Computed density of states near the Fermi level and density of selected crystals that contain silver

This table lists the density of states near the Fermi level and density of 8 crystals that contain silver, calculated with PBE in VASP 6.6.1. The mean atomic mass is not a calculated result. It follows directly from the chemical formula.

```json
[
  {"crystal": "AgAu5", "structure": "P2/m", "DOS within 0.2 eV of the Fermi level (states/eV per atom)": 0.27, "mean atomic mass (u)": 182.12, "density (g/cm³)": 16.885},
  {"crystal": "AgAuSn", "structure": "R3m", "DOS within 0.2 eV of the Fermi level (states/eV per atom)": 0.32, "mean atomic mass (u)": 141.18, "density (g/cm³)": 11.179},
  {"crystal": "AgBi3", "structure": "Cu3Au type", "DOS within 0.2 eV of the Fermi level (states/eV per atom)": 0.75, "mean atomic mass (u)": 183.70, "density (g/cm³)": 10.544},
  {"crystal": "Cu5AgPb2", "structure": "Amm2", "DOS within 0.2 eV of the Fermi level (states/eV per atom)": 0.31, "mean atomic mass (u)": 105.00, "density (g/cm³)": 10.240},
  {"crystal": "CuAg5Sb2", "structure": "Pmm2", "DOS within 0.2 eV of the Fermi level (states/eV per atom)": 0.26, "mean atomic mass (u)": 105.80, "density (g/cm³)": 9.180},
  {"crystal": "Zn2AlAg", "structure": "F-43m", "DOS within 0.2 eV of the Fermi level (states/eV per atom)": 0.38, "mean atomic mass (u)": 66.40, "density (g/cm³)": 6.743},
  {"crystal": "Ti3Ag", "structure": "Cu3Au type", "DOS within 0.2 eV of the Fermi level (states/eV per atom)": 1.80, "mean atomic mass (u)": 62.87, "density (g/cm³)": 6.092},
  {"crystal": "LiAgO", "structure": "P4/mmm", "DOS within 0.2 eV of the Fermi level (states/eV per atom)": 0.11, "mean atomic mass (u)": 43.60, "density (g/cm³)": 5.871}
]
```

The density ranges from 5.871 g/cm³ for LiAgO to 16.885 g/cm³ for AgAu5. Across the table, the mean atomic mass mostly rises with the density, though not in every case. AgAu5 and AgBi3 run against the tendency: with a density of 16.885 g/cm³ against 10.544 g/cm³, AgAu5 has the higher density, whereas its mean atomic mass, 182.12 u against 183.70 u, is lower. The volume per atom of AgBi3 is 28.931 Å³, compared with 17.910 Å³ for AgAu5. This difference outweighs the heavier atoms of AgBi3, which is why AgBi3 is the less dense crystal.